Crystals of space group Cm: Young's modulus, mean nearest-neighbour distance and Debye temperature

The table lists Young's modulus, mean nearest-neighbour distance and Debye temperature for 11 crystals of space group Cm. All values were calculated with PET-OMat-S in UPET 0.3.1.

```json
[
  {"crystal": "In3CuSn", "Young's modulus (GPa)": 11.1, "mean nearest-neighbour distance (Å)": 3.0050, "elastic Debye temperature (K)": 84.96},
  {"crystal": "GePb6C", "Young's modulus (GPa)": 22.4, "mean nearest-neighbour distance (Å)": 2.6004, "elastic Debye temperature (K)": 102.25},
  {"crystal": "In4AuSb5", "Young's modulus (GPa)": 23.1, "mean nearest-neighbour distance (Å)": 2.7986, "elastic Debye temperature (K)": 120.88},
  {"crystal": "Ge5SnTe4Se2", "Young's modulus (GPa)": 44.4, "mean nearest-neighbour distance (Å)": 2.7593, "elastic Debye temperature (K)": 192.01},
  {"crystal": "Al4BiSb3", "Young's modulus (GPa)": 64.5, "mean nearest-neighbour distance (Å)": 2.7089, "elastic Debye temperature (K)": 249.33},
  {"crystal": "HfVO4", "Young's modulus (GPa)": 136.7, "mean nearest-neighbour distance (Å)": 1.8995, "elastic Debye temperature (K)": 409.96},
  {"crystal": "Al6Co2Ni3Cu", "Young's modulus (GPa)": 174.0, "mean nearest-neighbour distance (Å)": 2.4681, "elastic Debye temperature (K)": 484.48},
  {"crystal": "Ta3NbN4O4", "Young's modulus (GPa)": 184.3, "mean nearest-neighbour distance (Å)": 1.9654, "elastic Debye temperature (K)": 417.77},
  {"crystal": "Y2Sc2AlInN6", "Young's modulus (GPa)": 253.9, "mean nearest-neighbour distance (Å)": 2.2232, "elastic Debye temperature (K)": 619.47},
  {"crystal": "MnCr2CoB2", "Young's modulus (GPa)": 369.1, "mean nearest-neighbour distance (Å)": 2.1356, "elastic Debye temperature (K)": 710.52},
  {"crystal": "Ta2W4C3N3", "Young's modulus (GPa)": 587.5, "mean nearest-neighbour distance (Å)": 2.2001, "elastic Debye temperature (K)": 594.00}
]
```

There is a tendency here. Crystals with a higher Young's modulus usually have a smaller mean nearest-neighbour distance. Y2Sc2AlInN6 goes against this: its Young's modulus is higher than that of HfVO4 (253.9 GPa against 136.7 GPa), yet its mean nearest-neighbour distance is larger (2.2232 Å against 1.8995 Å). Ge5SnTe4Se2 and GePb6C do not follow the trend either. The Young's modulus of Ge5SnTe4Se2 (44.4 GPa) is higher than that of GePb6C (22.4 GPa), but the mean nearest-neighbour distance of Ge5SnTe4Se2 (2.7593 Å) is larger than the mean nearest-neighbour distance of GePb6C (2.6004 Å). In3CuSn has the largest mean nearest-neighbour distance in the table, 3.0050 Å. HfVO4 has the smallest mean nearest-neighbour distance, 1.8995 Å.